# Crystals that contain gold: volume per atom and shear modulus

Below are 12 crystals that contain gold. Their volume per atom and shear modulus were calculated using MACE-MPA-0 as implemented in MACE. The mean atomic mass follows from the formula alone and needs no calculation.

| crystal | structure | mean atomic mass (u) | volume per atom (Å³) | shear modulus (GPa) |
|---|---|---|---|---|
| Zn2NiAu | P4/mmm | 97 | 14.1 | 45.28 |
| In2Ni2Au | P3m1 | 109 | 17.5 | 38.07 |
| Sr8Au5Pt3As8 | Amm2 | 120 | 24.8 | 33.66 |
| MgZnNiAu | P4/mmm | 86 | 15.2 | 33.41 |
| Li2Mg4CoAu | R-3m | 46 | 16.9 | 27.18 |
| In4AuPt | R-3m | 142 | 23.7 | 22.58 |
| AlGa3Au2 | Pn-3m | 105 | 19.5 | 19.99 |
| Au3PdSn4 | P-3m1 | 147 | 23.0 | 18.45 |
| InAu2Sb | Pmmn | 158 | 23.8 | 14.55 |
| Au2Se3 | Fdd2 | 126 | 25.9 | 10.60 |
| In2AuSb2 | Aea2 | 134 | 26.2 | 9.95 |
| MgAu4Sn | F-43m | 155 | 20.7 | 8.36 |

The shear modulus ranges from 8.36 GPa for MgAu4Sn to 45.28 GPa for Zn2NiAu. On the whole, the shear modulus is lower where the mean atomic mass is higher. One exception is In2Ni2Au, whose mean atomic mass of 109 u is higher than the 46 u of Li2Mg4CoAu, whilst its shear modulus, 38.07 GPa, is higher than 27.18 GPa. Splitting the table, the 3 crystals that contain nickel give a mean shear modulus of 38.92 GPa, the remainder 18.37 GPa.